### Calculated band gaps for crystals of space group Cmcm

Listed here are 12 crystals of space group Cmcm with their band gaps. These are calculated values, obtained with HSE06 in VASP 6.6.1, not measurements. All structures were first relaxed with PBE. Only then were the listed properties calculated, with a different method. The mean atomic mass is not a result of the calculations. It follows directly from the chemical formula.

| crystal | mean atomic mass (u) | band gap (eV) |
|---|---|---|
| K2AgAs | 65.25 | 1.68 |
| K2AgSb | 76.96 | 1.73 |
| Si | 28.09 | 1.09 |
| K2AgBi | 98.76 | 1.16 |
| CdSeO4 | 42.56 | 3.56 |
| NaHO | 13.33 | 4.52 |
| TaNbO5 | 50.55 | 2.69 |
| CsCuCl2 | 66.84 | 3.62 |
| TaAsO4 | 53.31 | 2.91 |
| Na2PdAs2 | 60.45 | 1.00 |
| LiHf2CuSe5 | 91.37 | 1.19 |
| TlPbI3 | 158.46 | 2.91 |

The largest band gap in the table belongs to NaHO (4.52 eV). The smallest band gap belongs to Na2PdAs2 (1.00 eV). In this table the band gap and the mean atomic mass show no clear relation to each other. Of the crystals listed, 4 contain oxygen. Their mean band gap is 3.42 eV, while that of the others is 1.80 eV.